### Data brief: net spin moments per atom of crystals that contain chromium

Below are net spin moments per atom of 7 crystals that contain chromium. None of the values is measured. They were computed in VASP 6.6.1 with PW91. All crystal structures come from an earlier relaxation with PBE. Mean atomic mass is derived from the formula. It is not an output of the calculations.

| crystal | structure | net moment per atom (μB) | mean atomic mass (u) |
|---|---|---|---|
| K4CrPtF12 | R-3m | 0.11 | 35.1 |
| Cs4CrPtF12 | R-3m | 0.11 | 55.9 |
| CrHg2O4 | I4/mmm | 0.13 | 73.9 |
| YCrO4 | I4_1/a | 0.17 | 34.1 |
| Ti4CrN5 | R-3m | 0.20 | 31.3 |
| Ba2MnCrO6 | P-3m1 | 0.36 | 47.8 |
| CrSn2 | P6_422 | 1.00 | 96.5 |

In this set, the mean atomic mass does not follow the net spin moment per atom in any clear way.

These calculations do not show whether all of these crystals can be made. Some exist only on paper.